Below are calculated values of mean nearest-neighbour distance and density for 15 crystals of space group Pmm2. The calculations used PBEsol in GPAW. The calculations say nothing about whether these crystals can be made. Some have only been computed.

```
crystal      mean nearest-neighbour distance (Å)  density (g/cm³)
Si7Sn                                      2.380            3.030
Mg4Te2SeS                                  2.580            3.377
Al4Sb3As                                   2.569            4.143
ZrTi3Si8                                   2.509            4.364
YGaH2S2                                    2.166            4.551
Al2In2SbAs3                                2.542            4.884
Si3Ge4Sn3C2                                2.302            5.255
BaCaPd2Si2                                 2.680            5.342
In4As3P                                    2.590            5.426
GaIn3As4                                   2.550            5.539
Ga2BiSb                                    2.684            6.482
HfW2GeO10                                  1.849            7.360
Ba3Sn4PbO12                                2.188            7.692
LaPt2SiGe                                  2.622           11.297
Co3Ir                                      2.496           13.352
```

No clear link between density and mean nearest-neighbour distance appears here.